Calculated effective electron mass and Poisson's ratio of crystals of three elements

Here you find 13 crystals of three elements with their effective electron mass and Poisson's ratio, each calculated with PBEsol in VASP 6.6.1.

\begin{tabular}{lrr}
\hline
crystal & electron mass (mₑ) & Poisson's ratio \\
\hline
Mg6SeS5 (P-62m) & 0.41 & 0.256 \\
RbLi3I4 (Pm-3m) & 0.31 & 0.279 \\
KLiO (I4/mmm) & 0.49 & 0.352 \\
Al2InF9 (P-3m1) & 0.61 & 0.293 \\
NbGaO4 (P2/c) & 1.05 & 0.329 \\
CuSbS2 (P3m1) & 0.22 & 0.334 \\
NaNbSe2 (P6\_3/mmc) & 0.49 & 0.240 \\
K4IF3 (Pm-3m) & 0.50 & 0.265 \\
Cs2Pb2O3 (R-3m) & 0.31 & 0.234 \\
ScAuSi (half-Heusler) & 0.63 & 0.315 \\
AlGaH6 (Imma) & 0.37 & 0.151 \\
Cd2SeS (R3m) & 0.07 & 0.368 \\
AlIn2N3 (I-4m2) & 0.08 & 0.308 \\
\hline
\end{tabular}

Of all entries, Cd2SeS shows the highest Poisson's ratio (0.368) and AlGaH6 the lowest (0.151). The effective electron mass and the Poisson's ratio show no clear relation in this table.